Listed are 15 point defects in crystals that contain silicon with their maximum shift of a host atom and outward shift of the neighbours, each calculated with MACE-MPA-0 in MACE.

```
crystal     crystal structure                                                                  defect  max. shift of a host atom (Å)  mean outward shift of neighbours (Å)
Si3Ge2                   C2/m                              Si vacancy (site 2 of 3), cell of 29 atoms                            2.0                                -0.529
Si3Sn                    P3m1                                            Sn vacancy, cell of 35 atoms                            0.7                                -0.485
SiO2                   P3_121                                             O vacancy, cell of 26 atoms                            0.7                                -0.342
Si7Ge3                     Cm                              Si vacancy (site 2 of 7), cell of 29 atoms                            0.5                                -0.277
Si3Ge5                   P3m1                              Ge vacancy (site 3 of 5), cell of 31 atoms                            0.3                                -0.277
SiGe5AsP5                   –                        P vacancy (site 2 of 5), sheet, cell of 35 atoms                            0.4                                -0.231
Ni3W2Si              P6_3/mmc                                            Ni vacancy, cell of 35 atoms                            0.2                                -0.102
Mg2SiGeN4                  Pc                               N vacancy (site 4 of 4), cell of 31 atoms                            0.2                                -0.058
Si3As4                  P-43m                                     Si-on-As antisite, cell of 56 atoms                            0.1                                -0.051
ZrTaNb2Si8               C222                                            Nb vacancy, cell of 35 atoms                            0.1                                -0.037
VNiSi            half-Heusler                                            Si vacancy, cell of 23 atoms                            0.0                                -0.016
MoSi2                    Fmmm  Mo vacancy, +0.75% biaxial strain in the (110) plane, cell of 26 atoms                            0.0                                 0.003
SiGe                     P3m1                       Ge-on-Si antisite (site 3 of 4), cell of 32 atoms                            0.0                                 0.044
SiGeO4                   P2/c                                            Si vacancy, cell of 23 atoms                            0.1                                 0.100
Si5CN8                    I-4                                      Si-on-C antisite, cell of 56 atoms                            0.2                                 0.218
```

The outward shift of the neighbours ranges from -0.529 Å for the Si vacancy in Si3Ge2 to 0.218 Å for the Si-on-C antisite in Si5CN8. Crystals with a larger outward shift of the neighbours tend to have a smaller maximum shift of a host atom. A counterexample is the Si-on-C antisite in Si5CN8, whose outward shift of the neighbours of 0.218 Å is larger than the -0.016 Å of the Si vacancy in VNiSi, while its maximum shift of a host atom, 0.2 Å, is larger than the 0.0 Å found for the Si vacancy in VNiSi.